Crystals of space group I4/mcm: volume per atom, band gap and density

The table covers 10 crystals of space group I4/mcm. For each one it lists the volume per atom, band gap and density, as calculated in SIESTA with PBE.

```
crystal,volume per atom (Å³),band gap (eV),density (g/cm³)
AgAu2,19.033,0.0,14.6
LaTiO3,12.455,0.0,6.3
AgAs2,20.483,0.0,7.0
Sr5Si3,32.395,0.0,3.3
Y5Ni2Bi,25.143,0.0,6.4
LuYO3,14.161,2.1,7.3
KSn2Br5,32.806,2.3,4.3
LaLuO3,14.969,2.4,8.0
LaAlO3,11.173,3.5,6.4
CsPb2Cl5,30.414,3.7,4.9
```

Take LaTiO3 and LaAlO3. Their densities are close, 6.3 g/cm³ and 6.4 g/cm³, while their band gaps are clearly apart, 0.0 eV and 3.5 eV. Sorting the table by density does not put the band gap in any recognisable order. As a rule, volumes from PBE are slightly larger than measured, so the densities are slightly underestimated.